This table holds calculated formation energy and lattice parameter a for 7 crystals of space group I4/mmm that contain sulfur. The calculations used LDA as implemented in the unnamed code. The column of mean atomic mass comes from the chemical formula alone.

| crystal | formation energy (eV/atom) | a (Å) | mean atomic mass (u) |
|---|---|---|---|
| Cd3TeS2 | −0.4275 | 3.95 | 88.2 |
| Sn3TeS2 | −0.3820 | 4.18 | 91.3 |
| Ge3TeS2 | −0.1846 | 3.91 | 68.3 |
| Pb3TeS2 | −0.4717 | 4.29 | 135.6 |
| Hg3TeS2 | −0.0983 | 4.00 | 132.2 |
| Sn2Pb2Se3S | −0.4977 | 5.92 | 115.1 |
| Cd2Pb2SeS3 | −0.5237 | 5.65 | 101.8 |

Where the lattice parameter a is larger, the formation energy is usually lower. Sn3TeS2 runs against this: its lattice parameter a is larger than that of Cd3TeS2 (4.18 Å against 3.95 Å), yet its formation energy is higher (−0.3820 eV/atom against −0.4275 eV/atom). Of all entries, Sn2Pb2Se3S shows the largest lattice parameter a (5.92 Å) and Ge3TeS2 the smallest lattice parameter a (3.91 Å). Mean lattice parameter a: 5.29 Å for the 3 crystals that contain lead, 4.01 Å for the rest.